Calculated density, volume per atom and minimum optical phonon frequency of crystals that contain scandium

In the following table, 11 crystals that contain scandium are compared by their density, volume per atom and minimum optical phonon frequency, as calculated with PET-OMAD-S in UPET 0.3.1.

```
crystal,structure,density (g/cm³),volume per atom (Å³),min. optical phonon at Γ (cm⁻¹)
ScTaZnAs,Pmmn,8.4,18.2,-57.40
LaSc2N3,P-3m1,5.7,13.2,48.68
ScTiGa2,Pmm2,5.4,17.9,-42.82
YScAl2Ga4N8,I-4m2,4.9,12.2,106.69
YSc2AlN4,C2/m,4.8,11.3,-43.97
Sc2GeTe2S2,Imm2,4.8,24.0,-112.36
YSc2Al2N5,R3m,4.7,10.6,100.33
YSc5N6,P2/m,4.7,11.7,163.85
YSc4AlN6,C2,4.7,11.3,135.13
Sc6SnB2Sb,P4/mmm,4.6,19.4,91.04
ScBN2,P-4m2,3.6,9.6,186.35
```

Among these crystals, ScBN2 shows the highest minimum optical phonon frequency (186.35 cm⁻¹), while Sc2GeTe2S2 shows the lowest (−112.36 cm⁻¹). As a rule, though with some exceptions, the minimum optical phonon frequency is lower for crystals whose volume per atom is larger. Compared with YSc2Al2N5, YSc5N6 has a larger volume per atom (11.7 Å³ versus 10.6 Å³) but a higher minimum optical phonon frequency (163.85 cm⁻¹ versus 100.33 cm⁻¹), contrary to the general pattern. In the table of phonon frequencies, a negative value denotes an imaginary frequency, which indicates that the structure is not stable in this form.